# Films with (10-10) faces: electron affinity, minimum direct gap and ionisation energy

The table lists the electron affinity, minimum direct gap and ionisation energy of 6 films with (10-10) faces, calculated with rev-vdW-DF2 in VASP. All structures were taken from an earlier relaxation with PBEsol.

| crystal | crystal structure | film | electron affinity (eV) | minimum direct gap (eV) | ionisation energy (eV) |
|---|---|---|---|---|---|
| Sc2InN3(10-10) | P-3m1 | 14.0 Å | 3.76 | 0.296 | 3.97 |
| Sc2GaN3(10-10) | P-3m1 | 8.1 Å | 3.66 | 0.925 | 4.48 |
| SiC(10-10) | P6_3mc | 5.3 Å, H-capped | 2.12 | 3.191 | 5.31 |
| ZnTe(10-10) | wurtzite | 14.8 Å | 3.72 | 1.532 | 5.25 |
| MgZnO2(10-10) | R-3m | 5.2 Å | 3.63 | 0.601 | 4.24 |
| ZnSe(10-10) | wurtzite | 13.8 Å | 4.22 | 1.560 | 5.78 |

- ZnSe(10-10) has the largest electron affinity in the table (4.22 eV), and SiC(10-10) has the smallest electron affinity (2.12 eV).
- No consistent trend connects the minimum direct gaps to the electron affinities in this set.
- For Sc2InN3(10-10) the electron affinity is 3.76 eV, for ZnTe(10-10) it is 3.72 eV, almost the same. The minimum direct gap, by contrast, is 0.296 eV for Sc2InN3(10-10) and 1.532 eV for ZnTe(10-10).
- The 3 crystals that contain zinc have a mean electron affinity of 3.86 eV, the others one of 3.18 eV.